## Heat capacity at 300 K, elastic constant C33, formation energy and entropy at 298 K of crystals of space group P4/nmm

Using PBEsol as implemented in VASP, we obtain the heat capacity at 300 K, elastic constant C33, formation energy and entropy at 298 K of 7 crystals of space group P4/nmm, shown in the table.

```
crystal	isobaric heat capacity at 300 K (J/(K·mol of atoms))	C33 (GPa)	formation energy (eV/atom)	entropy at 298 K (J/(K·mol of atoms))
NaAlSi	23	67.01	-0.0937	28.16
NaZnP	24	80.19	-0.4056	32.09
KNaTe	25	29.60	-0.9771	44.80
TiCu	24	208.49	-0.1434	29.70
LaAgSb2	25	80.98	-0.7774	44.14
CaAgTeF	25	76.62	-1.8881	38.09
TiAg	24	166.11	-0.0805	33.91
```

The data show a broad trend in which the formation energy is lower where the heat capacity at 300 K is higher. TiAg departs from this trend: its heat capacity at 300 K is higher than that of NaAlSi (24 J/(K·mol of atoms) against 23 J/(K·mol of atoms)), yet its formation energy is higher (−0.0805 eV/atom against −0.0937 eV/atom).